## The minimum direct gap, lattice parameter c and mean nearest-neighbour distance of crystals of space group Cc that contain nitrogen

For 17 crystals of space group Cc that contain nitrogen, the minimum direct gap, lattice parameter c and mean nearest-neighbour distance given below were calculated with PBEsol using VASP 6.6.1.

| crystal | minimum direct gap (eV) | c (Å) | mean nearest-neighbour distance (Å) |
|---|---|---|---|
| Ga3As2N | 0.17 | 6.36 | 2.13 |
| BiSbN2O | 0.70 | 5.84 | 2.11 |
| Ga3P2N | 1.07 | 6.21 | 2.10 |
| Hf2N2O | 2.33 | 5.79 | 2.04 |
| AlIn2N3 | 0.69 | 5.81 | 1.98 |
| SbNO | 1.61 | 5.26 | 1.95 |
| Hf2SiN4 | 2.37 | 5.69 | 1.87 |
| Ge2SnN4 | 0.95 | 6.05 | 1.87 |
| Ti2SiN4 | 1.42 | 5.74 | 1.80 |
| Si2PbN4 | 1.14 | 5.86 | 1.78 |
| HfSi3Ge2N8 | 2.99 | 5.93 | 1.77 |
| ZrSi2N4 | 1.91 | 5.71 | 1.77 |
| AsNO | 3.04 | 4.91 | 1.76 |
| ZrSiN2O | 3.36 | 5.35 | 1.73 |
| HfSiN2O | 3.75 | 5.34 | 1.73 |
| PNO | 5.51 | 4.64 | 1.58 |
| AlB2N3 | 3.40 | 5.95 | 1.52 |

The minimum direct gap is largest for PNO, with 5.51 eV, and smallest for Ga3As2N, with 0.17 eV. As the mean nearest-neighbour distance increases, the minimum direct gap tends to decrease. Hf2N2O has a larger mean nearest-neighbour distance than Si2PbN4 (2.04 Å against 1.78 Å), yet its minimum direct gap is larger, at 2.33 eV against 1.14 eV. A mean minimum direct gap of 2.90 eV applies to the 7 crystals that contain oxygen, while the rest average 1.61 eV. Replacing one element by the heavier members of its group lowers the minimum direct gap at every step: PNO 5.51 eV, AsNO 3.04 eV, SbNO 1.61 eV.